## Table of band gap, effective hole mass, volume per atom and effective electron mass for crystals of space group P3m1

Each row is one of 9 crystals of space group P3m1. The columns hold the band gap, effective hole mass, volume per atom and effective electron mass. We calculated them in CP2K with PBE+D3(BJ).

| crystal | band gap (eV) | hole mass (mₑ) | volume per atom (Å³) | electron mass (mₑ) |
|---|---|---|---|---|
| Al3InN4 | 1.389 | 0.7 | 11.7 | 0.3 |
| AlAgS2 | 1.752 | 0.7 | 17.9 | 0.2 |
| Ga2AsP | 0.830 | 0.1 | 21.7 | 0.1 |
| ZnCd2HgS4 | 0.643 | 0.3 | 24.1 | 0.1 |
| MgZn5Te3Se3 | 0.657 | 0.2 | 26.3 | 0.1 |
| GaIn3TeSe3 | 0.324 | 0.1 | 29.9 | 0.1 |
| ZnCdTe2 | 0.782 | 0.2 | 31.8 | 0.1 |
| HgPbSe2 | 0.499 | 0.5 | 34.4 | 0.1 |
| LaInTe3 | 0.551 | 0.4 | 37.5 | 0.3 |

Of all crystals here, AlAgS2 has the largest band gap: 1.752 eV. GaIn3TeSe3 has the smallest band gap: 0.324 eV. Crystals with a larger volume per atom tend to have a smaller band gap.

Take ZnCdTe2 and ZnCd2HgS4. The volume per atom of ZnCdTe2 is larger, 31.8 Å³ against 24.1 Å³. But its band gap is larger, 0.782 eV against 0.643 eV. The mean band gap is 0.493 eV for the 3 crystals that contain selenium. It is 0.991 eV for all the others.